### Mean nearest-neighbour distance, effective hole mass and density computed for crystals of space group Fm-3m

We calculated the mean nearest-neighbour distance, effective hole mass and density of 6 crystals of space group Fm-3m with PBE, using the unnamed plane-wave code, and the results are collected in the following table. The values of the mean atomic mass derive from the formula of each crystal, not from the calculations.

| crystal | mean nearest-neighbour distance (Å) | mean atomic mass (u) | hole mass (mₑ) | density (g/cm³) |
|---|---|---|---|---|
| K3MoCl6 | 2.78 | 42.6 | 2.90 | 2.2 |
| K3MoBr6 | 2.94 | 69.3 | 2.45 | 3.1 |
| Sr2ZrHfO6 | 2.25 | 54.1 | 1.31 | 6.2 |
| Cs2ScCuI6 | 3.16 | 113.6 | 0.71 | 4.7 |
| CsTlCl3 | 2.96 | 88.7 | 0.65 | 4.0 |
| ZrTiPb2O6 | 2.17 | 64.9 | 0.49 | 8.0 |

In general, a larger mean nearest-neighbour distance is accompanied by a higher mean atomic mass. An exception is K3MoCl6: its mean nearest-neighbour distance (2.78 Å) is larger than that of ZrTiPb2O6 (2.17 Å), yet its mean atomic mass (42.6 u) is lower than that of ZrTiPb2O6 (64.9 u). The mean nearest-neighbour distance ranges from 2.17 Å for ZrTiPb2O6 to 3.16 Å for Cs2ScCuI6.